Computed values for crystals that contain platinum: density of states near the Fermi level and density

Each row of the table is one of 12 crystals that contain platinum. The density of states near the Fermi level and density are given for each. The calculations used WC and were run in GPAW 26.7.0.

| crystal | structure | DOS within 0.2 eV of the Fermi level (states/eV per atom) | density (g/cm³) |
|---|---|---|---|
| TiCu4Pt | F-43m | 0.41 | 10.87 |
| TiAlPt2 | P4mm | 0.53 | 12.41 |
| PtSe | rock salt | 0.52 | 12.74 |
| Cu3Pt | Pmmm | 0.35 | 12.78 |
| LaGa2Pt3 | P6/mmm | 0.36 | 13.16 |
| YPt2 | cubic Laves | 0.57 | 14.43 |
| CuPt | R-3m | 0.42 | 15.84 |
| CoPt | CsCl type | 1.69 | 15.92 |
| PtRu | P4/nmm | 0.87 | 17.22 |
| GaPt2W | Heusler | 0.80 | 17.32 |
| MnPt3 | Cu3Au type | 0.83 | 18.10 |
| PdPt2 | P-3m1 | 1.90 | 18.32 |

Start with the extremes. PdPt2 has the highest density in the table, at 18.32 g/cm³. TiCu4Pt has the lowest, at 10.87 g/cm³. The density of states near the Fermi level and the density tend to rise together in this table. A crystal with a higher density of states near the Fermi level will most often have a higher density. A few may break the pattern.

The trend does not hold for every pair. Compare TiAlPt2 with LaGa2Pt3. The density of states near the Fermi level of TiAlPt2 is 0.53 states/eV per atom, that of LaGa2Pt3 is 0.36 states/eV per atom. But the density of TiAlPt2 is lower, at 12.41 g/cm³ against 13.16 g/cm³. Now group the crystals. Take the 3 that contain copper. Their density averages 13.16 g/cm³. For the rest, the average is 15.51 g/cm³.